Computed formation energy, mean nearest-neighbour distance and density of crystals of space group P2/m

For 16 crystals of space group P2/m, the formation energy, mean nearest-neighbour distance and density given below were calculated with PBE using VASP 6.6.1. The mean atomic mass is not a result of the calculations. It follows from the formula.

<table>
<tr><th>crystal</th><th>formation energy (eV/atom)</th><th>mean atomic mass (u)</th><th>mean nearest-neighbour distance (Å)</th><th>density (g/cm³)</th></tr>
<tr><td>SrCaAl4Si4</td><td>−0.297</td><td>34.8</td><td>2.63</td><td>2.6</td></tr>
<tr><td>Na2LiSc3S6</td><td>−1.573</td><td>31.7</td><td>2.56</td><td>2.8</td></tr>
<tr><td>BaZrAl4Si4</td><td>−0.187</td><td>44.9</td><td>2.59</td><td>3.5</td></tr>
<tr><td>Al5Cd</td><td>0.077</td><td>41.2</td><td>2.84</td><td>3.9</td></tr>
<tr><td>MgZnSi2O6</td><td>−2.314</td><td>24.2</td><td>1.77</td><td>4.1</td></tr>
<tr><td>MgPbB4C4</td><td>0.072</td><td>32.3</td><td>1.78</td><td>4.8</td></tr>
<tr><td>LaSc2AlN4</td><td>−1.252</td><td>39.0</td><td>2.20</td><td>5.0</td></tr>
<tr><td>Y4AsClO4</td><td>−3.005</td><td>53.0</td><td>2.39</td><td>5.0</td></tr>
<tr><td>CaEuMn4P4</td><td>−0.749</td><td>53.6</td><td>2.40</td><td>5.2</td></tr>
<tr><td>HfTi3O8</td><td>−3.143</td><td>37.5</td><td>1.99</td><td>5.6</td></tr>
<tr><td>ZrCrAgSe4</td><td>−0.762</td><td>81.0</td><td>2.63</td><td>5.7</td></tr>
<tr><td>AlCu7</td><td>−0.065</td><td>59.0</td><td>2.57</td><td>7.9</td></tr>
<tr><td>OsMoTe2Se2</td><td>−0.073</td><td>116.6</td><td>2.57</td><td>8.7</td></tr>
<tr><td>Ti2TaNbMo4</td><td>−0.074</td><td>94.2</td><td>2.72</td><td>9.5</td></tr>
<tr><td>Ta3IrO8</td><td>−2.205</td><td>71.9</td><td>2.00</td><td>10.0</td></tr>
<tr><td>HfTaNb2N4</td><td>−1.171</td><td>75.2</td><td>2.21</td><td>11.3</td></tr>
</table>

Comparing any two crystals, the one with the higher mean atomic mass usually has the higher density too. For SrCaAl4Si4 and MgZnSi2O6, the mean atomic mass is 34.8 u and 24.2 u, and the density is 2.6 g/cm³ and 4.1 g/cm³. Here the crystal with the higher mean atomic mass has the lower density, against the tendency. Density is the ratio of mean atomic mass to volume per atom. The atoms of SrCaAl4Si4 are heavier than those of MgZnSi2O6, but the volume per atom is larger by more: 22.028 Å³ against 9.827 Å³. Hence SrCaAl4Si4 is the less dense crystal. BaZrAl4Si4 and MgPbB4C4 also do not follow the rule. Judged by mean atomic mass, BaZrAl4Si4 ranks above MgPbB4C4 (44.9 u against 32.3 u), whereas its density is lower than that of MgPbB4C4, at 3.5 g/cm³ compared with 4.8 g/cm³. Although the atoms of BaZrAl4Si4 are heavier, it is the less dense of the two. Its atoms take up more room: the volume per atom is 21.012 Å³, against 11.152 Å³ for MgPbB4C4. Density is mean atomic mass over volume per atom, so the volume difference outweighs the mass difference. The density ranges from 2.6 g/cm³ for SrCaAl4Si4 to 11.3 g/cm³ for HfTaNb2N4. A mean density of 10.3 g/cm³ holds for the 3 crystals that contain tantalum, against 5.0 g/cm³ for the rest. Volumes from PBE tend to be a little larger than measured ones, which makes the densities slightly too low.